# Bulk modulus and volume per atom for a set of crystals of four elements

We calculate the bulk modulus and volume per atom of 15 crystals of four elements. We use PET-MAD-S 1.6 and run the calculations in UPET. The table below shows the results. The formula fixes the mean atomic mass. The calculations do not produce it.

| crystal | structure | bulk modulus (GPa) | mean atomic mass (u) | volume per atom (Å³) |
|---|---|---|---|---|
| Li2WSiO6 | P4/m | 181.4 | 32 | 9.45 |
| Al6Sb2AsP3 | C2 | 65.4 | 48 | 23.70 |
| BeSn2PbAs4 | I-4 | 48.3 | 94 | 27.48 |
| Hf2Pt2SeS7 | Cm | 43.5 | 88 | 21.87 |
| NbAlPtRu | P4mm | 199.8 | 104 | 15.03 |
| Zn3Hg3Te5Se | P31m | 43.3 | 126 | 30.86 |
| MgZn2Cd3S6 | P3m1 | 62.6 | 57 | 22.93 |
| Cd4Hg3Te6Se | Cm | 39.4 | 135 | 34.40 |
| Y2MgGeS6 | P-6m2 | 62.5 | 47 | 23.51 |
| ZrTiPt2Si4 | Pm | 149.9 | 80 | 15.11 |
| Pd5Pt3Si7Ge | Pm | 155.7 | 87 | 15.04 |
| InBSbN | R3m | 88.4 | 65 | 17.36 |
| Ca4NbPS8 | C2/m | 56.7 | 39 | 22.59 |
| Zr4HfC2N3 | Cm | 213.4 | 61 | 12.42 |
| Ta4AlTe4Se4 | F-43m | 54.7 | 121 | 25.69 |

Zr4HfC2N3 has the highest bulk modulus in the table, at 213.4 GPa. Cd4Hg3Te6Se has the lowest, at 39.4 GPa. The table shows a trend. The bulk modulus is usually lower in crystals whose volume per atom is larger. An exception is Al6Sb2AsP3 against Hf2Pt2SeS7. Its volume per atom is larger (23.70 Å³ against 21.87 Å³), yet its bulk modulus is higher (65.4 GPa against 43.5 GPa). The 3 crystals that contain silicon have a mean bulk modulus of 162.3 GPa. The others have a mean of 81.5 GPa.